Listed below are 8 crystals of space group Cm with their Young's modulus, volume per atom and bulk modulus, as obtained from r2SCAN+rVV10 calculations in the unnamed plane-wave code.

```
crystal        Young's modulus (GPa)  volume per atom (Å³)  bulk modulus (GPa)
Ge3Sn5Te4                       39.5                32.655               32.92
Al3In3Bi3As2P                   67.8                29.366               53.43
Ge7SnTe4                        51.2                28.665               36.00
W2Te3S                          77.5                23.968               41.85
W4Te5S3                         77.2                22.968               43.95
W4Te3S5                         84.9                21.038               48.92
ZnBe3Te2SeS                    106.7                20.225               69.33
ZnBe3TeSe2S                    114.2                18.918               74.75
```

Crystals with a larger volume per atom tend to have a lower Young's modulus. An exception to this tendency is Al3In3Bi3As2P: its volume per atom is larger than that of Ge7SnTe4 (29.366 Å³ against 28.665 Å³), yet its Young's modulus is higher (67.8 GPa against 51.2 GPa). A mean volume per atom of 21.423 Å³ is obtained for the 5 crystals that contain sulfur, compared with 30.229 Å³ for the others.